Calculated elastic constant C44, Poisson's ratio, maximum zone-centre phonon frequency without LO shift and elastic constant C33 of crystals of space group P-6m2

Calculated values of elastic constant C44, Poisson's ratio, maximum zone-centre phonon frequency without LO shift and elastic constant C33 for 10 crystals of space group P-6m2 follow. Method: rev-vdW-DF2. Program: VASP.

<table>
<tr><th>crystal</th><th>C44 (GPa)</th><th>Poisson's ratio</th><th>max. phonon at Γ, no LO shift (cm⁻¹)</th><th>C33 (GPa)</th></tr>
<tr><td>GaBN2</td><td>12</td><td>0.364</td><td>1033</td><td>27.62</td></tr>
<tr><td>TiSiC2</td><td>80</td><td>0.355</td><td>783</td><td>182.44</td></tr>
<tr><td>SiSnC2</td><td>6</td><td>0.296</td><td>885</td><td>25.90</td></tr>
<tr><td>B4PN3</td><td>4</td><td>0.263</td><td>1646</td><td>33.38</td></tr>
<tr><td>ReWTe4</td><td>21</td><td>0.260</td><td>231</td><td>46.84</td></tr>
<tr><td>WMoTe2S2</td><td>21</td><td>0.228</td><td>423</td><td>53.87</td></tr>
<tr><td>NbWTe4</td><td>20</td><td>0.226</td><td>255</td><td>46.63</td></tr>
<tr><td>TaWTe4</td><td>18</td><td>0.213</td><td>228</td><td>44.99</td></tr>
<tr><td>WMo3Te6Se2</td><td>19</td><td>0.197</td><td>310</td><td>47.74</td></tr>
<tr><td>WMoTe4</td><td>21</td><td>0.185</td><td>283</td><td>46.72</td></tr>
</table>

Maximum zone-centre phonon frequency without LO shift and Poisson's ratio tend to rise together: a higher maximum zone-centre phonon frequency without LO shift mostly means a higher Poisson's ratio. The tendency fails for WMo3Te6Se2 compared with ReWTe4: maximum zone-centre phonon frequency without LO shift 310 cm⁻¹ against 231 cm⁻¹, yet Poisson's ratio 0.197 against 0.260, so its Poisson's ratio is lower despite its higher maximum zone-centre phonon frequency without LO shift. The same reversal holds for B4PN3 relative to TiSiC2: a higher maximum zone-centre phonon frequency without LO shift (1646 cm⁻¹ against 783 cm⁻¹) together with a lower Poisson's ratio (0.263 against 0.355). The maximum zone-centre phonon frequency without LO shift is highest for B4PN3 and lowest for TaWTe4, at 1646 cm⁻¹ and 228 cm⁻¹.